# Computed minimum optical phonon frequency, maximum zone-centre phonon frequency without LO shift and shear modulus of crystals of space group Amm2

The minimum optical phonon frequency, maximum zone-centre phonon frequency without LO shift and shear modulus shown here were obtained from PET-OMat-S calculations in UPET for 17 crystals of space group Amm2. Unlike the other columns, the mean atomic mass did not come from the calculations, since it follows from the formula alone.

```
crystal     min. optical phonon at Γ (cm⁻¹)  mean atomic mass (u)  max. phonon at Γ, no LO shift (cm⁻¹)  shear modulus (GPa)
V2SiGe3                                 134                  58.0                                 291.9                96.33
Al2In2BiP3                               37                  73.2                                 403.3                29.60
Co3Ir3W2                                 96                 140.1                                 246.1               157.35
Co3Cu3Sn2                                85                  75.6                                 237.2                53.02
Si7C                                     86                  26.1                                 629.4                64.02
Y3Sc3FeSb2                               66                  77.9                                 223.3                33.49
NbFePb2O6                                44                  65.9                                 672.3                35.42
Ba2AlSb                                  67                 105.9                                 211.2                15.28
Ni3Ru7                                   82                  88.4                                 256.5               127.59
Co2Pd4Si3                                83                  69.8                                 370.1                62.16
Fe4CoNi2Pd                               91                  63.3                                 279.3                52.32
TiTaNb2Co4                              109                  81.3                                 263.6                52.30
TaNb5As6                                 87                  91.3                                 267.6                93.86
VMoB2                                   242                  42.1                                 708.4               201.37
CoPd5Si2Ge                               65                  80.0                                 368.3                45.74
PtIrRuMo3                                78                 129.4                                 231.7               109.73
Al3CoCuRu                               122                  50.7                                 370.1                69.27
```

I found that a higher maximum zone-centre phonon frequency without LO shift usually went together with a lower mean atomic mass. Al2In2BiP3 and V2SiGe3 went against this. With 403.3 cm⁻¹, Al2In2BiP3 had a higher maximum zone-centre phonon frequency without LO shift than V2SiGe3, which had 291.9 cm⁻¹. Even so, the mean atomic mass of Al2In2BiP3, 73.2 u, was higher than that of V2SiGe3, 58.0 u.

TaNb5As6 and Co3Cu3Sn2 likewise went against the tendency. In our results TaNb5As6 showed the higher maximum zone-centre phonon frequency without LO shift (267.6 cm⁻¹ versus 237.2 cm⁻¹) together with a higher mean atomic mass (91.3 u versus 75.6 u). The highest maximum zone-centre phonon frequency without LO shift in the table was found for VMoB2, at 708.4 cm⁻¹, while the lowest maximum zone-centre phonon frequency without LO shift was that of Ba2AlSb, at 211.2 cm⁻¹.